Density, maximum zone-centre phonon frequency without LO shift and Fermi velocity of crystals that contain vanadium

Using the unnamed code with r2SCAN, we calculated the density, maximum zone-centre phonon frequency without LO shift and Fermi velocity for 11 crystals that contain vanadium. The table shows what came out.

<table>
<tr><th>crystal</th><th>density (g/cm³)</th><th>max. phonon at Γ, no LO shift (cm⁻¹)</th><th>mean Fermi velocity (×10⁵ m/s)</th></tr>
<tr><td>VMo3 (Immm)</td><td>9.4</td><td>288</td><td>6.881</td></tr>
<tr><td>VW3 (Cmmm)</td><td>16.4</td><td>273</td><td>6.089</td></tr>
<tr><td>TaVW2 (P4/mmm)</td><td>15.9</td><td>268</td><td>5.697</td></tr>
<tr><td>TaVN (P3m1)</td><td>11.4</td><td>573</td><td>4.716</td></tr>
<tr><td>VN (rock salt)</td><td>6.3</td><td>384</td><td>4.458</td></tr>
<tr><td>V3W (Fm-3m)</td><td>10.1</td><td>285</td><td>4.451</td></tr>
<tr><td>TiVC2 (P-6m2)</td><td>4.6</td><td>741</td><td>4.415</td></tr>
<tr><td>V2CN (P-6m2)</td><td>5.2</td><td>699</td><td>4.199</td></tr>
<tr><td>TaVC2 (P-3m1)</td><td>10.0</td><td>654</td><td>3.602</td></tr>
<tr><td>TiVCN (P3m1)</td><td>5.6</td><td>745</td><td>3.373</td></tr>
<tr><td>VAlCo2 (Heusler)</td><td>6.9</td><td>364</td><td>3.203</td></tr>
</table>

On the whole, the density goes down as the maximum zone-centre phonon frequency without LO shift goes up: where the maximum zone-centre phonon frequency without LO shift is higher, the density tends to be lower. Not every pair fits. TaVN has a maximum zone-centre phonon frequency without LO shift of 573 cm⁻¹ and VMo3 one of 288 cm⁻¹, so the maximum zone-centre phonon frequency without LO shift of TaVN is higher, but the density of TaVN is higher: 11.4 g/cm³, compared with 9.4 g/cm³ for VMo3. TaVC2 and VN are another exception: TaVC2 has the higher maximum zone-centre phonon frequency without LO shift (654 cm⁻¹ against 384 cm⁻¹), yet its density is higher, at 10.0 g/cm³ compared with 6.3 g/cm³. The highest maximum zone-centre phonon frequency without LO shift belongs to TiVCN (745 cm⁻¹). The lowest maximum zone-centre phonon frequency without LO shift belongs to TaVW2 (268 cm⁻¹).